Computed electronic permittivity, maximum zone-centre phonon frequency without LO shift and mean nearest-neighbour distance for crystals that contain silicon

The table lists 12 crystals that contain silicon with their electronic permittivity, maximum zone-centre phonon frequency without LO shift and mean nearest-neighbour distance. All values were calculated with r2SCAN in the unnamed code.

```
crystal    structure  electronic relative permittivity  max. phonon at Γ, no LO shift (cm⁻¹)  mean nearest-neighbour distance (Å)
Si3N4          I-43d                               4.4                                943.16                               1.7436
HfSiO4            P2                               2.8                               1094.89                               1.7082
SiO2           I-42d                               2.2                               1130.51                               1.6125
YScSi2O7          C2                               3.2                               1066.36                               1.7239
Mg2SiO4       spinel                               2.9                                832.56                               1.7781
Ge2SiN4           Cc                               5.0                                905.64                               1.7784
Ba2SiGeN4        I-4                               5.7                                885.27                               2.0296
Mg2SiGeO6       C2/m                               3.4                                792.45                               1.8706
SiO2        P4_12_12                               2.2                               1199.19                               1.6122
CaZnSi2O6       C2/c                               3.1                               1050.94                               1.7303
TiSi3O8         C2/m                               4.2                                911.60                               1.7839
Mg2SiGeN4         Pc                               4.3                                894.08                               1.8389
```

As a tendency, the mean nearest-neighbour distance is larger in crystals whose electronic permittivity is higher. Si3N4 and Mg2SiGeO6 break the tendency. With 4.4, Si3N4 has a higher electronic permittivity than Mg2SiGeO6, which has 3.4. Yet the mean nearest-neighbour distance of Si3N4, 1.7436 Å, is smaller than that of Mg2SiGeO6, 1.8706 Å. YScSi2O7 and Mg2SiO4 form one more exception. The electronic permittivity is higher for YScSi2O7 (3.2) than for Mg2SiO4 (2.9). The mean nearest-neighbour distance, however, is smaller for YScSi2O7. It is 1.7239 Å, compared with 1.7781 Å for Mg2SiO4. The mean electronic permittivity is 3.0 for the 8 crystals that contain oxygen, and 4.8 for the others.

Calculations of this kind do not tell us whether each crystal can be made. Some of them exist only on paper.